Computed formation energy, density of states near the Fermi level and mean nearest-neighbour distance of crystals that contain bismuth

The formation energy, density of states near the Fermi level and mean nearest-neighbour distance of 9 crystals that contain bismuth were determined by PBEsol calculations in GPAW and are presented below. The mean atomic mass is not a computed quantity but follows directly from the chemical formula.

```json
[
  {"crystal": "LaPbBi2", "structure": "P4/mmm", "formation energy (eV/atom)": -0.58, "mean atomic mass (u)": 191.0, "DOS within 0.2 eV of the Fermi level (states/eV per atom)": 0.6, "mean nearest-neighbour distance (Å)": 3.4335},
  {"crystal": "In2Bi", "structure": "P6_3/mmc", "formation energy (eV/atom)": 0.00, "mean atomic mass (u)": 146.2, "DOS within 0.2 eV of the Fermi level (states/eV per atom)": 0.4, "mean nearest-neighbour distance (Å)": 3.1710},
  {"crystal": "Ga2InBi3", "structure": "P-3m1", "formation energy (eV/atom)": 0.09, "mean atomic mass (u)": 146.9, "DOS within 0.2 eV of the Fermi level (states/eV per atom)": 0.5, "mean nearest-neighbour distance (Å)": 3.0617},
  {"crystal": "Ag2AuBi2", "structure": "Cmce", "formation energy (eV/atom)": 0.07, "mean atomic mass (u)": 166.1, "DOS within 0.2 eV of the Fermi level (states/eV per atom)": 0.4, "mean nearest-neighbour distance (Å)": 2.8782},
  {"crystal": "NaCu4Bi2", "structure": "R-3m", "formation energy (eV/atom)": 0.01, "mean atomic mass (u)": 99.3, "DOS within 0.2 eV of the Fermi level (states/eV per atom)": 0.3, "mean nearest-neighbour distance (Å)": 2.6433},
  {"crystal": "In2Cu3Bi", "structure": "Amm2", "formation energy (eV/atom)": 0.15, "mean atomic mass (u)": 104.9, "DOS within 0.2 eV of the Fermi level (states/eV per atom)": 0.3, "mean nearest-neighbour distance (Å)": 2.6413},
  {"crystal": "Ni3CuSn2Bi", "structure": "Cm", "formation energy (eV/atom)": -0.07, "mean atomic mass (u)": 98.0, "DOS within 0.2 eV of the Fermi level (states/eV per atom)": 0.5, "mean nearest-neighbour distance (Å)": 2.5210},
  {"crystal": "Y4BiAsO4", "structure": "C2/m", "formation energy (eV/atom)": -2.78, "mean atomic mass (u)": 70.4, "DOS within 0.2 eV of the Fermi level (states/eV per atom)": 0.1, "mean nearest-neighbour distance (Å)": 2.4239},
  {"crystal": "Sr2TaBiO6", "structure": "P4/mmm", "formation energy (eV/atom)": -2.35, "mean atomic mass (u)": 66.1, "DOS within 0.2 eV of the Fermi level (states/eV per atom)": 0.1, "mean nearest-neighbour distance (Å)": 2.2262}
]
```

The mean nearest-neighbour distance generally follows the mean atomic mass, being larger in crystals whose mean atomic mass is higher. This tendency is not without exceptions. Although Ag2AuBi2 has the higher mean atomic mass (166.1 u against 146.2 u for In2Bi), its mean nearest-neighbour distance of 2.8782 Å is smaller than that of In2Bi, 3.1710 Å.